# Crystals of space group P3m1 that contain chlorine compared by formation energy and lattice parameter a

Below are 6 crystals of space group P3m1 that contain chlorine with their formation energy and lattice parameter a. The values come from r2SCAN+D3(BJ) calculations in VASP.

```
crystal,formation energy (eV/atom),a (Å)
Mg2AsCl,-1.23,4.007
Y2Bi2NCl,-0.91,3.530
Y2Bi2PCl,-0.86,3.917
Y2Bi2AsCl,-0.83,3.977
Y2Bi2SbCl,-0.69,4.186
Cd2AsCl,-0.47,4.447
```

The largest lattice parameter a belongs to Cd2AsCl (4.447 Å) and the smallest to Y2Bi2NCl (3.530 Å). On the whole, the formation energy is higher where the lattice parameter a is larger. Mg2AsCl and Y2Bi2PCl go against this: Mg2AsCl has the larger lattice parameter a (4.007 Å against 3.917 Å), yet its formation energy is lower (-1.23 eV/atom against -0.86 eV/atom). The lattice parameter a increases steadily down the group in Y2Bi2NCl 3.530 Å, Y2Bi2PCl 3.917 Å, Y2Bi2AsCl 3.977 Å, Y2Bi2SbCl 4.186 Å. With almost equal lattice parameters a, 4.007 Å for Mg2AsCl and 3.977 Å for Y2Bi2AsCl, the two still differ clearly in formation energy (-1.23 eV/atom, -0.83 eV/atom).